Below are calculated values of the maximum shift of a host atom and maximum gap near the Fermi level for 15 point defects in crystals that contain silicon. The method is PBEsol, and the program is GPAW.

```
crystal	crystal structure	defect	max. shift of a host atom (Å)	max. gap near the Fermi level (eV)
BeSiAs2	I-42d	As vacancy, cell of 31 atoms	0.35	0.3
SiGe3	C2/m	Si-on-Ge antisite (next to 2 Ge and 2 Si), cell of 32 atoms	0.04	0.3
Si9Ge	R3m	Ge-on-Si antisite (site 2 of 9), cell of 30 atoms	0.04	0.4
SiC	P6_3mc	Si-on-C antisite (site 2 of 2), cell of 32 atoms	0.32	0.4
SiGe	R3m	Si-on-Ge antisite (site 3 of 5), cell of 30 atoms	0.04	0.5
Si3Ge3N8	P-6	N vacancy (next to 1 Ge and 2 Si), cell of 27 atoms	0.36	0.6
Si2SnC3	P3m1	C-on-Si antisite (site 2 of 2), cell of 54 atoms	0.22	0.6
SiGe4SnN8	Pm	Cu interstitial, cell of 29 atoms	0.65	0.9
Si3PbO8	C2	O vacancy (site 4 of 4), cell of 23 atoms	0.56	2.2
SnSiO4	Cmmm	Sn-on-Si antisite, cell of 24 atoms	0.20	2.3
Hf4Ti2SiGeO16	P-4m2	Ti-on-Hf antisite (site 1 of 3), cell of 24 atoms	0.05	2.4
Ge2SiN4	P2_1/m	Ge-on-Si antisite, cell of 28 atoms	0.09	2.7
SiGe3N4O2	P1	Si-on-Ge antisite (site 1 of 3), cell of 30 atoms	0.19	3.2
SiGeO4	Cmmm	Si-on-Ge antisite, −2.25% biaxial strain in the (001) plane, cell of 24 atoms	0.08	3.3
Si3N4	I-43d	H interstitial, cell of 29 atoms	0.09	3.9
```

Knowing the maximum gap near the Fermi level of a crystal here says little about its maximum shift of a host atom. Among the crystals, 3 contain tin. Their mean maximum shift of a host atom is 0.36 Å, against 0.18 Å for the rest.